### Results for crystals that contain chromium: band gap and net spin moment per atom

For 9 crystals that contain chromium, the band gap and net spin moment per atom were calculated with HSEsol, using VASP 6.6.1, and are collected in the following table. Before these calculations, the structures were relaxed with r2SCAN. No calculation was needed for the mean atomic mass, since it follows from the formula.

\begin{tabular}{lrrrr}
\hline
crystal & structure & mean atomic mass (u) & band gap (eV) & net moment per atom (μB) \\
\hline
Cr5Te8 & C2/m & 98.52 & 0.00 & 1.135 \\
ZrHfCrN3 & P3m1 & 60.62 & 0.00 & 0.000 \\
NaCrSe2 & R-3m & 58.23 & 1.28 & 0.750 \\
NbCrO4 & I-4m2 & 34.82 & 1.89 & 0.499 \\
ZrCrO3 & Pnma & 38.24 & 2.02 & 0.800 \\
VCrO4 & Cmcm & 27.82 & 3.02 & 0.500 \\
CrAsO4 & Cmcm & 31.82 & 3.05 & 0.500 \\
CrPO4 & Cmcm & 24.49 & 3.44 & 0.500 \\
CrF2 & P2\_1/c & 30.00 & 3.65 & 1.333 \\
\hline
\end{tabular}

Of all crystals listed, CrF2 has the largest net spin moment per atom, at 1.333 μB, and ZrHfCrN3 the smallest, at 0.000 μB. No clear relation between the net spin moment per atom and the band gap can be seen in this table.